Table of effective electron mass and minimum direct gap for crystals of space group C2 that contain oxygen

This table collects our PW91 results for the effective electron mass and minimum direct gap of 7 crystals of space group C2 that contain oxygen. We run all calculations in GPAW 26.7.0. These calculations start from structures that we relax beforehand with PBEsol.

\begin{tabular}{lrr}
\hline
crystal & electron mass (mₑ) & minimum direct gap (eV) \\
\hline
Si2GeO6 & 0.537 & 5.01 \\
LaScSi2O7 & 2.301 & 4.94 \\
Si3GeO8 & 0.711 & 4.91 \\
LuScSi2O7 & 2.326 & 4.88 \\
ScGaSi2O7 & 0.676 & 4.22 \\
ScInSi2O7 & 0.545 & 3.71 \\
Si2GePbO8 & 0.824 & 2.05 \\
\hline
\end{tabular}

The effective electron mass is largest for LuScSi2O7, at 2.326 mₑ, and smallest for Si2GeO6, at 0.537 mₑ. Sorting by effective electron mass leaves the minimum direct gap without a clear pattern. Averaged over the 3 crystals that contain germanium, the effective electron mass is 0.691 mₑ, against 1.462 mₑ for the remaining crystals. Si2GeO6 and ScInSi2O7 have nearly the same effective electron mass (0.537 mₑ and 0.545 mₑ), but clearly different values of minimum direct gap: 5.01 eV and 3.71 eV.